## The shear modulus, formation energy and bulk modulus of crystals that contain zinc

Calculations with SevenNet-l3i5+D3(BJ) in SevenNet give the shear modulus, formation energy and bulk modulus of the 9 crystals that contain zinc listed below.

| crystal | structure | shear modulus (GPa) | formation energy (eV/atom) | bulk modulus (GPa) |
|---|---|---|---|---|
| MgZnF4 | I4_1md | 41 | −2.981 | 99 |
| Sc3Zn2AlO8 | R-3m | 72 | −2.867 | 158 |
| ZnSiO3 | Imm2 | 82 | −2.139 | 189 |
| MgZnGe2O6 | Pmc2_1 | 103 | −1.848 | 203 |
| ZnCdSe2 | P-4m2 | 15 | −0.602 | 55 |
| MgZn4CdTe6 | Cm | 15 | −0.444 | 46 |
| MgZn2Cd3Te6 | P3m1 | 12 | −0.429 | 41 |
| Zn3HgTe4 | P3m1 | 15 | −0.305 | 46 |
| ZnPbP2 | I-42d | 22 | 0.082 | 55 |

There is a tendency for the formation energy to be lower in crystals whose bulk modulus is higher. The tendency does not hold for MgZnGe2O6 and MgZnF4. The bulk modulus of MgZnGe2O6 is higher (203 GPa against 99 GPa), but its formation energy is higher (−1.848 eV/atom against −2.981 eV/atom). A mean formation energy of −2.285 eV/atom holds for the 3 crystals that contain oxygen, against −0.780 eV/atom for the rest. ZnPbP2 has the highest formation energy in the table, 0.082 eV/atom, and MgZnF4 has the lowest, at −2.981 eV/atom. Some of the crystals listed exist only on paper. The calculations do not tell which of them can be made.